The following table presents calculated values of the mean nearest-neighbour distance and minimum direct gap for 13 crystals of three elements. The calculations were performed in VASP 6.6.1 with r2SCAN.

```
crystal               mean nearest-neighbour distance (Å)  minimum direct gap (eV)
MgTlBi (P4/nmm)                                    3.1185                    0.993
NaSrP (half-Heusler)                               3.0462                    2.170
Rb2SnCl6 (Fm-3m)                                   2.7015                    3.058
GaAlSb2 (Pmc2_1)                                   2.6596                    0.802
In8As5P3 (Amm2)                                    2.5921                    0.396
Zn2TeSe (R3m)                                      2.5037                    1.039
ZrTiS4 (P-4m2)                                     2.4778                    0.596
Mg3Al2S6 (R3)                                      2.2944                    3.660
AlTlO2 (Fd-3m)                                     2.1270                    2.892
HfPbO3 (R3m)                                       2.1106                    3.489
ZrSi2C3 (I-4m2)                                    1.9580                    0.551
Tl2CO3 (C2/m)                                      1.7770                    2.967
InNO4 (P3_121)                                     1.5098                    2.790
```

There is no evident relation in this table between the minimum direct gap of a crystal and its mean nearest-neighbour distance.